**Crystals of three elements and their minimum direct gaps**

Here you find calculated minimum direct gaps for 13 crystals of three elements. The method is revPBE, and the program is GPAW. The crystal structures were relaxed beforehand with another method, PBEsol. The column with mean atomic mass is not a result of the calculations. It follows directly from the formula.

```
crystal   structure  minimum direct gap (eV)  mean atomic mass (u)
Zr3SiO8        P2/m                      2.7                  35.8
ScGaN2        P-4m2                      2.9                  35.7
FeAsS        P2_1/c                      1.0                  54.3
GaInN2         P3m1                      0.3                  53.1
HfWO5          Pmma                      0.2                  63.2
Ga7As3P4         Cm                      1.4                  59.8
ScAlN2        P-4m2                      3.0                  25.0
Ga2InP3        Imm2                      1.4                  57.9
AlGa5P6          Cm                      1.9                  46.8
B2PN             Cm                      1.1                  16.7
CaCN2          R-3m                      4.4                  20.0
Mg3ZnF8        Cmmm                      6.0                  24.2
HfSi5N8         I-4                      3.5                  30.8
```

Crystals with a higher mean atomic mass tend to have a smaller minimum direct gap. The trend is not strict. For ScGaN2 the mean atomic mass is 35.7 u, for B2PN it is 16.7 u. So ScGaN2 has the higher mean atomic mass. But the minimum direct gap of ScGaN2 (2.9 eV) is larger than that of B2PN (1.1 eV). Of all crystals in the table, Mg3ZnF8 has the largest minimum direct gap (6.0 eV). HfWO5 has the smallest minimum direct gap (0.2 eV).